### Calculated work function and mean nearest-neighbour distance of films with (010) faces

Given below: work function and mean nearest-neighbour distance of 16 films with (010) faces. All values were calculated with PBE, using VASP.

```
crystal        crystal structure                    film  work function (eV)  mean nearest-neighbour distance (Å)
ScNbSi2(010)              Pmc2_1                  10.4 Å                3.71                               2.5318
WSiGe(010)                  Cmcm                   8.1 Å                4.32                               2.5916
PdSn(010)                   Pnma                   6.0 Å                4.24                               2.6776
CoNiSi2(010)              Pmn2_1                  15.6 Å                4.90                               2.2753
AlAu(010)                 P2_1/m                   8.7 Å                4.19                               2.5649
Pb3TeSe2(010)               C2/m                   6.7 Å                4.45                               3.0686
Fe3CoNi2(010)               C2/m                   3.6 Å                4.60                               2.4173
WMo3(010)                   Cmmm                   4.5 Å                4.40                               2.5682
AlNiCu(010)                 Imm2                   6.6 Å                4.35                               2.4608
Hg(010)                      bcc                  16.9 Å                4.21                               3.3603
ZnCuS2(010)               Pmc2_1                  13.0 Å                5.65                               2.2724
RhSi(010)                 P2_1/c                   9.2 Å                4.55                               2.3897
NiCuAg(010)                    –  7 Å, Ag at the surface                4.62                               2.4920
NbMnP(010)                  Pnma                   3.6 Å                4.27                               2.4196
Fe3Sb4P2(010)                  –  10 Å, P at the surface                4.63                               2.3624
ZnBe3O4(010)                   –  10 Å, O at the surface                4.61                               1.6280
```

In most cases, the crystal with the larger work function has the smaller mean nearest-neighbour distance. Counterexample: Pb3TeSe2(010) and ScNbSi2(010). Work function: 4.45 eV and 3.71 eV. Mean nearest-neighbour distance: 3.0686 Å and 2.5318 Å. So Pb3TeSe2(010) has the larger work function and yet the larger mean nearest-neighbour distance.

A further counterexample is WMo3(010) compared with NbMnP(010). Its work function is larger (4.40 eV against 4.27 eV), and its mean nearest-neighbour distance is nevertheless larger (2.5682 Å against 2.4196 Å). Range of the mean nearest-neighbour distance: from 1.6280 Å for ZnBe3O4(010) to 3.3603 Å for Hg(010).